## Computed density of states near the Fermi level, distance to the site's neighbours and change in volume per atom of point defects in crystals that contain oxygen

Below are 12 point defects in crystals that contain oxygen with their density of states near the Fermi level, distance to the site's neighbours and change in volume per atom. Each value was calculated in VASP with r2SCAN.

```
crystal     crystal structure                      defect  DOS within 0.4 eV of the Fermi level (states/eV per atom)  mean distance to neighbours (Å)  change in volume (%)
FeCO3                    R-3c                       25% B                                                        0.5                           1.3713                  -1.1
CuO               zinc blende                       25% N                                                        0.8                           1.8349                  -1.6
BaMoO3       cubic perovskite                     8.33% N                                                        0.3                           1.8950                   0.0
RhO2                 P4_2/mnm   N-doped, cell of 24 atoms                                                        0.5                           1.8955                   0.1
IrRuO4                P-42_1m  Sb-doped, cell of 24 atoms                                                        0.4                           1.9958                   1.4
Ba3ZnRu2O9              P-3m1  Rh-doped, cell of 30 atoms                                                        0.6                           2.0027                   0.2
IrO2                     Pa-3                     12.5% F                                                        0.6                           2.1008                   2.0
NbVO4                 P-42_1m                     12.5% H                                                        0.2                           2.1320                   1.8
Ag5Pb2O6                P-31m   N-doped, cell of 26 atoms                                                        0.1                           2.1640                  -0.9
CuBiTeO                P4/nmm                     12.5% N                                                        0.2                           2.2783                   1.5
Ba2YCu3O8              P4/mmm                     12.5% S                                                        0.5                           2.3636                   6.9
LiTi2O4                spinel                    12.5% Cl                                                        0.5                           2.4209                   7.3
```

As a rule of thumb, a larger distance to the site's neighbours comes with a larger change in volume per atom in this table. Some crystals do not follow it. The trend does not hold for N-doped Ag5Pb2O6 and Sb-doped IrRuO4. Distance to the site's neighbours: 2.1640 Å for N-doped Ag5Pb2O6, 1.9958 Å for Sb-doped IrRuO4. Change in volume per atom: -0.9 % for N-doped Ag5Pb2O6, 1.4 % for Sb-doped IrRuO4. So N-doped Ag5Pb2O6 has the larger distance to the site's neighbours, but its change in volume per atom is smaller. The largest distance to the site's neighbours belongs to LiTi2O4 with 12.5% Cl (2.4209 Å). The smallest distance to the site's neighbours belongs to FeCO3 with 25% B (1.3713 Å).